Using VASP 6.6.1 with PBEsol, we calculated the mean nearest-neighbour distance, longitudinal speed of sound and elastic constant C33 of 8 crystals of space group R3m. Here are the numbers.

| crystal | mean nearest-neighbour distance (Å) | longitudinal speed of sound (km/s) | C33 (GPa) |
|---|---|---|---|
| CdGeN2 | 1.92 | 5.391 | 296.92 |
| ZnBeTeS | 2.33 | 4.761 | 141.09 |
| Al3GaSb2As2 | 2.52 | 4.843 | 119.23 |
| In5Sb3As2 | 2.72 | 3.643 | 84.95 |
| Al5As3P2 | 2.41 | 6.466 | 150.70 |
| Cd2TeSe | 2.68 | 3.371 | 73.91 |
| Zn3CdHgS5 | 2.37 | 4.392 | 130.97 |
| Mg3Al2O6 | 1.92 | 8.566 | 283.36 |

There is a tendency for a higher elastic constant C33 to come with a smaller mean nearest-neighbour distance, with some exceptions. The trend does not hold for In5Sb3As2 and Cd2TeSe. The elastic constant C33 is 84.95 GPa for In5Sb3As2 and 73.91 GPa for Cd2TeSe, while the mean nearest-neighbour distance is 2.72 Å for In5Sb3As2, which is larger than the 2.68 Å of Cd2TeSe.